The 6 crystals of space group Cm in the table below are compared by their band gaps, which were computed with VASP 6.6.1 at the r2SCAN+D4 level. Before these calculations, the structures of the crystals had been relaxed with a different method, r2SCAN. The mean atomic mass in the table is not a result of the calculations, since it follows directly from the chemical formula.

```
crystal      band gap (eV)  mean atomic mass (u)
Al4GaB3P8             1.07                    29
Zn3CdTeSeS2           0.92                    72
Al4GaB3Sb8            0.00                    74
MgAu2SiSe3S           0.67                    89
In3SbAs2              0.00                   103
Hg5Te3Se2             0.00                   154
```

Crystals with a higher mean atomic mass tend to have a smaller band gap, although this is a general tendency and not a strict rule. MgAu2SiSe3S does not follow this trend, however: its mean atomic mass is higher than that of Al4GaB3Sb8 (89 u against 74 u), yet its band gap, 0.67 eV, is larger than the 0.00 eV of Al4GaB3Sb8.